### Maximum zone-centre phonon frequency without LO shift and volume per atom in a set of crystals that contain mercury

For 12 crystals that contain mercury, the maximum zone-centre phonon frequency without LO shift and volume per atom were calculated with rev-vdW-DF2 using VASP, and the results are collected in the table below.

| crystal | structure | max. phonon at Γ, no LO shift (cm⁻¹) | volume per atom (Å³) |
|---|---|---|---|
| MgHgS2 | R3m | 345 | 22.0 |
| HgSnS2 | R3m | 293 | 26.2 |
| ZnHgS2 | P-3m1 | 249 | 23.0 |
| Hg2ICl | I4mm | 229 | 32.0 |
| HgCl2 | R-3m | 210 | 25.9 |
| HgSe | P3_221 | 204 | 26.5 |
| HgBr | I4/mmm | 199 | 30.6 |
| Hg2SeS | Amm2 | 197 | 23.8 |
| HgGeSe | P3m1 | 180 | 25.7 |
| HgI | I4/mmm | 172 | 35.4 |
| HgBr2 | P4_2/nmc | 161 | 33.2 |
| HgTe | zinc blende | 104 | 35.9 |

On balance, a larger volume per atom goes with a lower maximum zone-centre phonon frequency without LO shift in this set. An exception is Hg2ICl compared with HgGeSe: although the volume per atom of Hg2ICl is larger (32.0 Å³ against 25.7 Å³), its maximum zone-centre phonon frequency without LO shift is higher (229 cm⁻¹ against 180 cm⁻¹). Splitting the table, the 4 entries that contain sulfur average 23.8 Å³ in volume per atom, compared with 30.6 Å³ for the others. The largest volume per atom in the table belongs to HgTe (35.9 Å³). The smallest volume per atom belongs to MgHgS2 (22.0 Å³). Comparing HgSnS2 with HgGeSe shows that similar volumes per atom (26.2 Å³, 25.7 Å³) can coexist with quite different maximum zone-centre phonon frequencies without LO shift (293 cm⁻¹, 180 cm⁻¹).